## Crystals with the zinc-blende structure and their effective electron mass, mean nearest-neighbour distance and effective hole mass

Listed here are 7 crystals with the zinc-blende structure with their effective electron mass, mean nearest-neighbour distance and effective hole mass. All values were calculated with TPSS in VASP.

| crystal | electron mass (mₑ) | mean nearest-neighbour distance (Å) | hole mass (mₑ) |
|---|---|---|---|
| InP | 0.05 | 2.577 | 0.1 |
| GaAs | 0.03 | 2.474 | 0.1 |
| AlAs | 0.31 | 2.471 | 0.2 |
| ZnS | 0.18 | 2.351 | 0.4 |
| BAs | 0.29 | 2.082 | 0.2 |
| GaN | 0.14 | 1.962 | 0.3 |
| BN | 0.37 | 1.570 | 0.5 |

On the whole, the effective hole mass runs against the mean nearest-neighbour distance, with a larger mean nearest-neighbour distance usually accompanied by a smaller effective hole mass. This does not hold for ZnS and BAs. The mean nearest-neighbour distance of ZnS is larger (2.351 Å against 2.082 Å), while its effective hole mass is larger (0.4 mₑ against 0.2 mₑ). Replacing one element by the next heavier member of its group raises the mean nearest-neighbour distance each time: BAs 2.082 Å, AlAs 2.471 Å, GaAs 2.474 Å. Among these crystals, the largest mean nearest-neighbour distance belongs to InP, at 2.577 Å, and the smallest to BN, at 1.570 Å.